Here we collect 8 films with (11-20) faces together with their ionisation energy, electron affinity and minimum direct gap. Every value was calculated with LDA, using PySCF 2.15.1. Before these calculations, the structures were relaxed with a different method, r2SCAN.

| crystal | crystal structure | film | ionisation energy (eV) | electron affinity (eV) | minimum direct gap (eV) |
|---|---|---|---|---|---|
| Ba2TlPCl2(11-20) | P-6m2 | 4.4 Å | 3.24 | 2.8 | 0.403 |
| KBiS2(11-20) | R-3m | 6.1 Å | 4.39 | 3.7 | 0.736 |
| InBiTe2(11-20) | R-3m | 9.0 Å | 4.42 | 4.2 | 0.427 |
| PdTeSe(11-20) | P3m1 | 3.9 Å | 4.78 | 4.2 | 0.851 |
| In4CdSb4S(11-20) | R3m | 9.1 Å | 4.92 | 4.1 | 0.851 |
| GeTe(11-20) | R3m | 8.4 Å | 5.10 | 4.4 | 0.793 |
| KInS2(11-20) | R-3m | 7.8 Å | 5.27 | 3.1 | 2.271 |
| Cd2TeSe(11-20) | P3m1 | 4.4 Å | 5.94 | 3.8 | 2.173 |

In most of the table, the ionisation energy grows with the minimum direct gap, so that a larger minimum direct gap tends to come with a higher ionisation energy. PdTeSe(11-20) and GeTe(11-20) go against this. Although PdTeSe(11-20) has the larger minimum direct gap of the two (0.851 eV and 0.793 eV), its ionisation energy of 4.78 eV is lower than the 5.10 eV of GeTe(11-20). Of all the crystals in the table, KInS2(11-20) has the largest minimum direct gap, 2.271 eV, and Ba2TlPCl2(11-20) the smallest, 0.403 eV.